Listed: band gap and volume per atom of 7 crystals that contain fluorine. All values were calculated with PBE in VASP.

```
crystal    structure  band gap (eV)  volume per atom (Å³)
RbAgF3        I4/mcm           0.00                  17.4
Cs2CdClF3       Immm           3.55                  26.1
Li2BrF          Pmmn           3.72                  14.9
ZnF2          rutile           3.46                  12.2
K6CrIrF12       R-3m           2.30                  17.9
SbHF2         P4/mmm           0.00                  19.9
Na2BrF          Pmmn           3.26                  20.3
```

Cs2CdClF3 has the largest volume per atom (26.1 Å³) and ZnF2 the smallest volume per atom (12.2 Å³). No clear relation between the volume per atom and the band gap is seen in this table. With PBE, calculated band gaps usually come out smaller than measured values.